The values of formation energy and band gap below were calculated, not measured. They cover 17 crystals that contain gallium and were obtained with PBEsol in Quantum ESPRESSO 7.5. The mean atomic mass comes directly from the formula, not from the calculations.

```
crystal            structure  formation energy (eV/atom)  band gap (eV)  mean atomic mass (u)
BaAlGaO3F2             P-62c                       −2.92          4.058                    40
Y2GaInO6               P-6m2                       −2.73          2.299                    46
GaIn3O6                   Pm                       −1.70          0.860                    51
GaAlN2                Pmn2_1                       −1.07          2.887                    31
Sc3Ga2InN6                Cm                       −1.02          1.214                    39
Sc4AlGa3In2N10            Cm                       −0.96          0.929                    39
Sr2NbGaN4               P4mm                       −0.92          0.300                    49
AlGaInN3              Cmc2_1                       −0.68          1.369                    42
Al5GaP4N2                 Cm                       −0.60          0.151                    30
AlGa5P6                   R3                       −0.43          1.407                    47
ZrTa2Ga9                C2/m                       −0.34          0.000                    90
GaIn3As3P               Pmm2                       −0.22          0.000                    84
Al5GaSb6                P31m                       −0.11          0.689                    78
Ga2In2AsN3              Fmm2                       −0.11          0.000                    61
GaCuPt          half-Heusler                       −0.10          0.000                   109
AlGa2InSb4              P3m1                       −0.08          0.000                    96
GaIn3Bi4               I-42m                        0.01          0.000                   156
```

The band gap and the formation energy tend to move in opposite directions. AlGa5P6 and GaIn3O6 go against the tendency. The band gap is larger for AlGa5P6, at 1.407 eV against 0.860 eV. Its formation energy is still higher, at −0.43 eV/atom against −1.70 eV/atom. The mean band gap is 2.406 eV among the 3 crystals that contain oxygen. It is 0.639 eV among the others.